Calculated density, maximum zone-centre phonon frequency without LO shift and minimum optical phonon frequency for crystals of space group I-4m2

We start from a table of 18 crystals of space group I-4m2. The columns give the density, maximum zone-centre phonon frequency without LO shift and minimum optical phonon frequency, which were obtained from PET-OMAD-S calculations run in UPET 0.3.1. One column is different: the mean atomic mass is simply taken from the formula of each crystal.

```
crystal	mean atomic mass (u)	density (g/cm³)	max. phonon at Γ, no LO shift (cm⁻¹)	min. optical phonon at Γ (cm⁻¹)
Al2In3P5	55	3.944	424	54.85
BaSrSi4	56	3.987	431	109.47
MgScSe2I	71	4.077	302	35.08
Ga5AsP4	55	4.413	369	65.57
GaSb2P3	68	4.570	346	-30.05
GaGeSbS4	56	4.610	243	-91.49
AlGa2As3	65	4.749	364	69.83
Al2InN3	35	4.864	707	153.55
YScAl2Ga4N8	36	4.904	701	106.69
Zn3Te2S	81	5.380	265	50.38
Cd4HgS5	81	5.416	285	29.27
ZnCd2Se3	88	5.588	205	41.49
Cd3Te2S	104	5.612	234	31.64
In2GeTe4	116	6.541	160	-70.18
ZnHg2Te3	142	7.280	172	19.32
Ga3BiN2	74	7.347	636	25.28
Hg3Te2S	148	7.851	205	10.24
Au4NCl	140	13.097	471	36.52
```

Comparing the columns, crystals with a higher mean atomic mass mostly have a lower maximum zone-centre phonon frequency without LO shift. Compare Au4NCl and GaGeSbS4. Au4NCl has the higher mean atomic mass, 140 u against 56 u. But its maximum zone-centre phonon frequency without LO shift, 471 cm⁻¹, is higher than the 243 cm⁻¹ of GaGeSbS4. Look at the signs in the phonon table. Any negative entry is how an imaginary frequency is written, and an imaginary frequency tells us the structure is not stable in this form.